Table of calculated Fermi velocity, lattice parameter c and minimum optical phonon frequency for crystals of the NiAs type

The following table contains 13 crystals of the NiAs type. For each, the Fermi velocity, lattice parameter c and minimum optical phonon frequency were computed with PBEsol in the unnamed code.

| crystal | mean Fermi velocity (×10⁵ m/s) | c (Å) | min. optical phonon at Γ (cm⁻¹) |
|---|---|---|---|
| PtGe | 7.828 | 5.3601 | 52 |
| NbPt | 3.453 | 5.3118 | 82 |
| PdS | 4.308 | 5.6546 | 88 |
| CuS | 4.706 | 5.1965 | 90 |
| TaS | 6.191 | 6.6603 | 107 |
| TiSn | 2.716 | 6.7775 | 119 |
| CrTe | 3.657 | 5.9192 | 127 |
| CoSn | 3.141 | 5.1553 | 150 |
| AlAs | 6.475 | 5.9675 | 157 |
| TiSe | 2.679 | 6.7543 | 175 |
| TiSi | 4.893 | 8.2663 | 176 |
| AlP | 5.828 | 5.7574 | 188 |
| VS | 3.792 | 6.0564 | 208 |

The highest Fermi velocity in the table belongs to PtGe (7.828 ×10⁵ m/s), the lowest to TiSe (2.679 ×10⁵ m/s). Sorting the crystals by Fermi velocity does not bring out any consistent trend in the minimum optical phonon frequency. The mean Fermi velocity is 3.429 ×10⁵ m/s for the 3 crystals that contain titanium and 4.938 ×10⁵ m/s for all other crystals in the table.